**Computed maximum zone-centre phonon frequency without LO shift and density of some crystals of three elements**

Using SevenNet, the maximum zone-centre phonon frequency without LO shift and density of 14 crystals of three elements were calculated with SevenNet-l3i5. The results are set out in the table below.

```
crystal            max. phonon at Γ, no LO shift (cm⁻¹)  density (g/cm³)
ZnSiO3 (Pmn2_1)                                    1186              3.3
Mg4Te3Se (P3m1)                                     275              3.6
LiAl2Cu2 (P4/nmm)                                   367              3.9
GaIn2As3 (Imm2)                                     221              5.2
Cu4BrN (P-43m)                                      450              5.4
Cd4CCl4 (I4/mmm)                                    412              5.5
ReMoO6 (Pmm2)                                       801              5.6
TaV3O8 (Cmmm)                                       805              5.8
Ti4NbN5 (C2/m)                                      581              6.0
VMn3N (Pm-3m)                                       650              7.5
Co3WSi4 (R3)                                        440              8.1
Fe2CoNi (Pmmm)                                      228              8.3
MnFe2Ni9 (P-3m1)                                    279              8.7
Hg3AsP (P-6m2)                                      221              8.8
```

Looking down the column for density, we find the highest value for Hg3AsP (8.8 g/cm³) and the lowest for ZnSiO3 (3.3 g/cm³). Ordering the crystals by density does not bring any evident order to their maximum zone-centre phonon frequency without LO shift.